Listed below are 11 antimony-doped crystals with their distance to the site's neighbours and change in volume per atom. All values were computed with r2SCAN using the unnamed code.

| crystal | crystal structure | defect | mean distance to neighbours (Å) | change in volume (%) |
|---|---|---|---|---|
| AlN | zinc blende | Sb-doped, cell of 54 atoms | 2.19 | 2.63 |
| PbTiO3 | P2_1/m | Sb-doped, cell of 30 atoms | 2.28 | -0.98 |
| SiO2 | C2 | Sb-doped, cell of 24 atoms | 1.97 | -0.12 |
| WSiGe | C2/m | Sb-doped, cell of 36 atoms | 2.75 | 1.47 |
| Ge11Pb | P3m1 | Sb-doped, cell of 48 atoms | 2.64 | -0.08 |
| In3AgP2Te2 | P-4m2 | Sb-doped, cell of 32 atoms | 2.84 | 1.33 |
| ThS2 | Pnma | Sb-doped, cell of 24 atoms | 3.32 | 3.23 |
| Si3Sn | R3m | Sb-doped, cell of 32 atoms | 2.69 | 1.65 |
| Fe | fcc | Sb-doped, cell of 27 atoms | 2.64 | 1.86 |
| GeTe | R3m | Sb-doped, cell of 32 atoms | 2.96 | -0.74 |
| FeSi | CsCl type | Sb-doped, cell of 32 atoms | 2.45 | 3.21 |

The data show no systematic dependence of distance to the site's neighbours on change in volume per atom. Although Sb-doped ThS2 and Sb-doped FeSi nearly agree in change in volume per atom, at 3.23 % and 3.21 %, their values of distance to the site's neighbours are distinct: 3.32 Å and 2.45 Å. Sb-doped ThS2 has the largest distance to the site's neighbours in the table, 3.32 Å. The smallest is that of Sb-doped SiO2, 1.97 Å.